## Table of band gap and mean nearest-neighbour distance for crystals of space group P6_3/mmc

The table below lists the band gap and mean nearest-neighbour distance of 10 crystals of space group P6_3/mmc. All values were calculated with BEEF-vdW in VASP.

```
crystal  band gap (eV)  mean nearest-neighbour distance (Å)
Ni3Ge              0.0                                 2.53
Ni3Si              0.0                                 2.46
Pd                 0.0                                 2.81
Se2C               0.0                                 2.34
NaBeSb             1.0                                 2.73
NaBeAs             1.4                                 2.53
NaBeP              1.6                                 2.44
LiO                2.1                                 1.81
YCuO2              2.7                                 1.97
Na2CO3             3.4                                 1.70
```

As a rule, crystals with a larger band gap have a smaller mean nearest-neighbour distance, though the tendency is not strict. NaBeAs and Se2C show an exception. The band gap is larger for NaBeAs (1.4 eV, against 0.0 eV for Se2C), yet the mean nearest-neighbour distance of NaBeAs is larger: 2.53 Å against 2.34 Å.